We consider 19 films that contain aluminium. Their work function and density of states near the Fermi level, given in the table, are results of PBE calculations carried out in VASP. The crystal structures used here had previously been relaxed with PBEsol.

| crystal | crystal structure | film | work function (eV) | DOS within 0.2 eV of the Fermi level (states/eV per atom) |
|---|---|---|---|---|
| Al2Cu(101) | I4/mcm | 7.5 Å | 4.43 | 0.36 |
| MgAl2Cu(001) | Cmcm | 14.1 Å | 4.28 | 0.38 |
| BaAl4(100) | I4/mmm | 9.1 Å | 3.48 | 0.49 |
| MgAl2B6(10-11) | – | 12 Å, Mg at the surface | 3.93 | 0.31 |
| Ti2AlMo(110) | Heusler | 4.4 Å | 4.19 | 1.58 |
| Al4CuRu(11-20) | R-3m | 8.2 Å | 4.41 | 0.47 |
| Al3Rh(11-20) | P-6m2 | 8.7 Å | 4.15 | 0.56 |
| VAl(11-20) | WC type | 5.5 Å | 4.08 | 1.11 |
| Al2RhOs(110) | Heusler | 4.2 Å | 4.82 | 1.16 |
| MgSc2Al(110) | Heusler | 9.7 Å | 4.03 | 0.96 |
| TaAl(110) | P4/mmm | 7.9 Å | 4.11 | 0.61 |
| NbAl2Ni(100) | I-4m2 | 5.7 Å | 4.22 | 0.73 |
| Li2Al10Cd3(100) | – | 7 Å, Li at the surface | 3.73 | 0.44 |
| Al6Ag(100) | C2/m | 8.7 Å | 4.30 | 0.40 |
| Al2CuRu(110) | Cmme | 8.6 Å | 4.64 | 0.51 |
| TiTaAl4(010) | Amm2 | 9.7 Å | 4.31 | 0.53 |
| AlPb(100) | C2/m | 5.3 Å | 3.75 | 0.56 |
| Al2CoCu(110) | P4/mmm | 6.1 Å | 4.73 | 0.66 |
| ZrAl3(100) | I4/mmm | 10.0 Å | 4.26 | 0.43 |

The largest work function in the table belongs to Al2RhOs(110) (4.82 eV), the smallest to BaAl4(100) (3.48 eV). For these crystals, knowing the work function tells us little about the density of states near the Fermi level. The 5 crystals that contain copper have a mean work function of 4.50 eV, the others one of 4.10 eV. The work function hardly distinguishes Ti2AlMo(110) (4.19 eV) from Al3Rh(11-20) (4.15 eV). The density of states near the Fermi level, however, does: 1.58 states/eV per atom for Ti2AlMo(110), 0.56 states/eV per atom for Al3Rh(11-20).